## Computed net spin moments per atom across crystals that contain selenium

The table lists the net spin moments per atom of 12 crystals that contain selenium, calculated with optB88-vdW in VASP. All calculations use structures previously relaxed with PBE+D3(BJ). The mean atomic mass is not a calculated result but follows from the formula.

```
crystal     structure  net moment per atom (μB)  mean atomic mass (u)
VSe2        CdI2 type                     0.001                    70
VW3Se6S2         P3m1                     0.073                    95
ReWSeS3          P3m1                     0.091                    91
V2Mo2SeS7        P3m1                     0.131                    50
VMoSeS3          P3m1                     0.137                    54
VWSeS3           P3m1                     0.138                    68
Zr3V2Se8S2       P3m1                     0.142                    71
VPtTe2Se2          Cm                     0.160                   110
VSnSe2S2         P3m1                     0.173                    65
VReSeS3          P3m1                     0.175                    69
VPtSe4           C2/m                     0.202                    94
VFeSe2S2        P-6m2                     0.339                    55
```

In this table, the mean atomic mass and the net spin moment per atom show no clear relation. Of all entries, VFeSe2S2 reaches the largest net spin moment per atom (0.339 μB) and VSe2 the smallest (0.001 μB).